Below are 11 point defects in crystals that contain sulfur with their maximum gap near the Fermi level, change in volume per atom and distance to the site's neighbours. All values were calculated with r2SCAN+D3(BJ) using the unnamed plane-wave code.

| crystal | crystal structure | defect | max. gap near the Fermi level (eV) | change in volume (%) | mean distance to neighbours (Å) |
|---|---|---|---|---|---|
| ZrSeS | C2/m | Br-doped, cell of 36 atoms | 1.0 | 0.62 | 2.83 |
| HfS3 | P2_1/m | Ge-doped, cell of 32 atoms | 0.3 | 0.80 | 2.80 |
| SnS2 | CdI2 type | Y-doped, cell of 27 atoms | 1.5 | -0.69 | 2.71 |
| Mo4TeSe4S3 | Pm | As-doped, cell of 24 atoms | 0.4 | -1.03 | 2.52 |
| MoS2 | R3m | 12.5% As | 0.5 | -1.43 | 2.52 |
| Cd2SeS | P-4m2 | P-doped, cell of 32 atoms | 1.1 | -0.06 | 2.49 |
| Zn3CdS4 | P3m1 | Ga-doped, cell of 32 atoms | 2.0 | -0.43 | 2.43 |
| SiS2 | CdI2 type | 5.56% Se | 1.6 | 1.20 | 2.42 |
| WMoSeS3 | P3m1 | V-doped, cell of 24 atoms | 0.7 | -1.09 | 2.36 |
| Zn2In2S5 | R3m | Se-doped, cell of 36 atoms | 0.4 | 0.63 | 2.33 |
| In2Ag2Se3S | C2 | O-doped, cell of 32 atoms | 0.5 | -3.09 | 2.22 |

There is no clear connection between the change in volume per atom and the distance to the site's neighbours for these crystals.